## Screening of crystals that contain scandium by Fermi velocity and Young's modulus

Here are 6 crystals that contain scandium with their Fermi velocity and Young's modulus. Every value was computed with PBE, and the runs were done in CP2K 2026.2.

```
crystal             mean Fermi velocity (×10⁵ m/s)  Young's modulus (GPa)
ScCu (CsCl type)                             4.853                 105.38
ScGa (CsCl type)                             3.945                  81.57
ScZr3 (Cu3Au type)                           3.244                  86.92
ScCd (CsCl type)                             3.310                  81.98
ScC (rock salt)                              5.690                 192.25
ScH2 (fluorite)                              5.623                 169.21
```

There is a general tendency for a higher Young's modulus to come with a higher Fermi velocity, with some exceptions. Compare ScGa with ScZr3: the Fermi velocity is higher for ScGa (3.945 ×10⁵ m/s against 3.244 ×10⁵ m/s), while the Young's modulus is lower (81.57 GPa against 86.92 GPa). The highest Young's modulus belongs to ScC and the lowest Young's modulus to ScGa, with 192.25 GPa and 81.57 GPa respectively.